Electron affinity and ionisation energy of films with (0001) faces

Using Quantum ESPRESSO with LDA, I obtained electron affinity and ionisation energy for 10 films with (0001) faces. These are listed in the table. The geometries had been relaxed with PBEsol before I ran these calculations.

```
crystal           crystal structure                    film  electron affinity (eV)  ionisation energy (eV)
Na3Sb(0001)                P6_3/mmc                   4.7 Å                    2.42                     3.0
Ge(0001)                   P6_3/mmc        13.1 Å, H-capped                    4.36                     4.5
Sb(0001)                       R-3m                   3.7 Å                    4.42                     5.3
Ge15Sb2N18(0001)                  –  8 Å, Sb at the surface                    4.65                     5.4
Si3N4(0001)                  P6_3/m                   4.4 Å                    4.85                     6.1
Ge3N4(0001)                       –   8 Å, N at the surface                    5.55                     6.3
YOF(0001)                      R-3m                   6.3 Å                    2.01                     6.7
Al2O3(0001)                    R-3c                  10.8 Å                    2.11                     6.9
Ga2O3(0001)                    R-3c                   9.0 Å                    4.38                     7.2
SiO2(0001)                   P3_221                   9.1 Å                    5.02                     8.6
```

Within this set, the electron affinity does not follow the ionisation energy in any recognizable manner. Averaged over the 3 crystals that contain nitrogen, the electron affinity is 5.02 eV, against 3.53 eV for the remaining ones. Of all the crystals, Ge3N4(0001) has the largest electron affinity, at 5.55 eV, and YOF(0001) has the smallest, at 2.01 eV.